Mean nearest-neighbour distance and layer spacing computed for sheets that contain phosphorus

What follows are calculated mean nearest-neighbour distance and layer spacing for 12 sheets that contain phosphorus. I did the calculations in UPET at the PET-OMat-S+D3(BJ) level.

| crystal | form | mean nearest-neighbour distance (Å) | layer spacing (Å) |
|---|---|---|---|
| In2PBr | 2 layers | 2.68 | 11.062 |
| Pd3P2S8 | 2 layers | 2.11 | 7.316 |
| SiP2 | 3 layers | 2.25 | 7.006 |
| Zn2PBr | turned 180°, Br over Zn | 2.37 | 6.802 |
| AsPTeSe2 | 2 layers | 2.51 | 6.675 |
| SnP2S6 | 2 layers | 2.09 | 6.456 |
| ZrPI | 4 layers | 2.70 | 6.296 |
| GeP | 2 layers | 2.35 | 6.139 |
| GaAsP2 | 2 layers | 2.34 | 5.956 |
| ZrHfP2Cl2 | 2 layers | 2.56 | 5.925 |
| AuAsP2Se7 | 2 layers | 2.25 | 5.834 |
| AsPS3 | 4 layers | 2.17 | 4.763 |

I looked for a trend between layer spacing and mean nearest-neighbour distance, but the values look scattered. The spread in layer spacing is set by In2PBr, at 11.062 Å, and AsPS3, at 4.763 Å.